The following table contains calculated maximum zone-centre phonon frequency without LO shift and minimum optical phonon frequency for 12 crystals that contain silver. All calculations used PET-OMat-S and were run in UPET.

| crystal | structure | max. phonon at Γ, no LO shift (cm⁻¹) | min. optical phonon at Γ (cm⁻¹) |
|---|---|---|---|
| Al3CoNiAg | P3m1 | 321 | 108 |
| Mg4Ni3Ag | Cmmm | 309 | 76 |
| CoNi2Ag3 | Cm | 216 | 72 |
| Ti3Ag5 | P4/mmm | 213 | 70 |
| Al2Cu3Ag3 | Pmm2 | 274 | 66 |
| In2Ni4CuAg | Pm | 231 | 56 |
| Sc2Ag2Sn | P4/mbm | 228 | 50 |
| Sc5NiAg4 | P4/mmm | 242 | 45 |
| AgPbN | P6_3mc | 388 | -31 |
| AgAu4Sn | P-6m2 | 132 | -37 |
| NiCuAgPt | Pmmm | 236 | -37 |
| TiAl8Ag3 | C222 | 352 | -46 |

Al3CoNiAg shows the highest minimum optical phonon frequency of all entries, 108 cm⁻¹. At the other end of the range lies TiAl8Ag3, with -46 cm⁻¹. The minimum optical phonon frequency and the maximum zone-centre phonon frequency without LO shift do not appear to be correlated in any obvious way for these crystals. The table follows the usual convention of reporting imaginary phonon frequencies as negative values. A structure with such a frequency is not stable in this form.